The table lists the density of states near the Fermi level and Fermi velocity of 6 crystals of four elements. The values were calculated with LDA in ABINIT 10.8.3. Before the calculations, all structures were relaxed with r2SCAN.

```
crystal  structure  DOS within 0.2 eV of the Fermi level (states/eV per atom)  mean Fermi velocity (×10⁵ m/s)
NbVSiN         R3m                                                      0.952                           2.962
KGaTeO        Pmm2                                                      0.191                           9.431
KGaSeO        Pmm2                                                      0.208                           3.838
BSbAsP         R3m                                                      0.235                          12.500
InBAsP         R3m                                                      0.287                           6.694
TiTaAlW       P4mm                                                      0.582                           2.789
```

- NbVSiN has the highest density of states near the Fermi level in the table (0.952 states/eV per atom). The lowest belongs to KGaTeO (0.191 states/eV per atom).
- Most crystals with a higher Fermi velocity show a lower density of states near the Fermi level.
- NbVSiN goes against this tendency when set beside TiTaAlW. Its Fermi velocity is higher (2.962 ×10⁵ m/s against 2.789 ×10⁵ m/s). Its density of states near the Fermi level is higher (0.952 states/eV per atom against 0.582 states/eV per atom).